# Data brief on films with (11-20) faces that contain sulfur: surface energy and mean nearest-neighbour distance

The table holds calculated surface energy and mean nearest-neighbour distance for 8 films with (11-20) faces that contain sulfur. All runs used PET-MAD-S 1.6 in UPET 0.3.1.

| crystal | crystal structure | film | surface energy (J/m²) | mean nearest-neighbour distance (Å) |
|---|---|---|---|---|
| ZnCuS2(11-20) | P3m1 | 7.5 Å | 0.5 | 2.22 |
| ZnS(11-20) | R3m | 7.6 Å | 0.5 | 2.27 |
| ZnCdSeS(11-20) | R3m | 4.1 Å | 0.4 | 2.34 |
| Zn4CdTe2S3(11-20) | R3m | 4.1 Å | 0.3 | 2.34 |
| InCuSeS(11-20) | R3m | 4.0 Å | 0.3 | 2.34 |
| MgZnSeS(11-20) | P3m1 | 6.0 Å | 0.5 | 2.36 |
| MgCdTeS(11-20) | P3m1 | 4.3 Å | 0.3 | 2.49 |
| Cd2HgTeS2(11-20) | P3m1 | 4.3 Å | 0.2 | 2.52 |

Crystals with a higher surface energy mostly have a smaller mean nearest-neighbour distance, though not in every case. Compare MgZnSeS(11-20) with ZnCdSeS(11-20): MgZnSeS(11-20) has the higher surface energy (0.5 J/m² versus 0.4 J/m²), but a mean nearest-neighbour distance (2.36 Å) that is larger than that of ZnCdSeS(11-20) (2.34 Å). The largest mean nearest-neighbour distance in the table belongs to Cd2HgTeS2(11-20), at 2.52 Å, and the smallest to ZnCuS2(11-20), at 2.22 Å.